## Calculated basal-plane Drude plasma energy and density of states near the Fermi level of crystals that contain aluminium

Calculated values of basal-plane Drude plasma energy and density of states near the Fermi level are given below for 10 crystals that contain aluminium. All calculations were performed with PBEsol in VASP.

| crystal | basal-plane Drude plasma energy (eV) | DOS within 0.2 eV of the Fermi level (states/eV per atom) |
|---|---|---|
| Al2Cu (I4/mcm) | 8.643 | 0.340 |
| Al3Ni (I4/mmm) | 7.398 | 0.494 |
| Al2NiCu (P4/mmm) | 6.889 | 0.221 |
| Al4CuRh (I422) | 6.727 | 0.380 |
| Al2Cu2Pt (R3m) | 6.656 | 0.394 |
| Al3Pd2 (P-3m1) | 6.243 | 0.233 |
| TiAlNiCu (P4mm) | 5.427 | 0.844 |
| Al3CoNiCu (P3m1) | 5.059 | 0.405 |
| BaAl4 (I4/mmm) | 4.370 | 0.269 |
| CaAl2Pb2 (P-3m1) | 3.158 | 0.199 |

Al2Cu shows the highest basal-plane Drude plasma energy of the table and CaAl2Pb2 the lowest. No consistent tendency links the basal-plane Drude plasma energy to the density of states near the Fermi level among the listed crystals.